**Calculated volume per atom, shortest interatomic distance, c/a ratio and density for crystals that contain tungsten**

Listed below are 10 crystals that contain tungsten. Their volume per atom, shortest interatomic distance, c/a ratio and density were calculated in the unnamed plane-wave code with PBEsol.

| crystal | volume per atom (Å³) | shortest distance (Å) | c/a | density (g/cm³) |
|---|---|---|---|---|
| WSe2 (rutile) | 20.88 | 2.48 | 0.538 | 9.06 |
| WO2 (rutile) | 10.93 | 1.96 | 0.539 | 10.93 |
| WOF4 (I4) | 17.05 | 1.73 | 0.546 | 4.48 |
| W2C (P-31m) | 12.33 | 2.09 | 0.911 | 17.05 |
| WC (P-6m2) | 10.29 | 2.19 | 0.976 | 15.81 |
| W2C (P-3m1) | 12.08 | 2.10 | 1.537 | 17.40 |
| LaWN3 (R-3c) | 12.47 | 2.00 | 2.417 | 9.71 |
| WSi2 (I4/mmm) | 13.36 | 2.59 | 2.440 | 9.94 |
| WS2 (2H-MoS2 type) | 16.49 | 2.39 | 3.780 | 8.33 |
| WB2 (P6_3/mmc) | 9.06 | 1.73 | 4.637 | 12.55 |

On the whole, the higher the density, the smaller the volume per atom. W2C (P-3m1) and WB2 go against this. W2C (P-3m1) has the higher density (17.40 g/cm³ against 12.55 g/cm³) but a larger volume per atom (12.08 Å³ against 9.06 Å³).

W2C (P-3m1) is denser than WB2 despite its larger volume per atom, because its atoms are heavier on average: 126.6 u against 68.5 u. Of all entries, WSe2 has the largest volume per atom and WB2 the smallest volume per atom, with 20.88 Å³ and 9.06 Å³.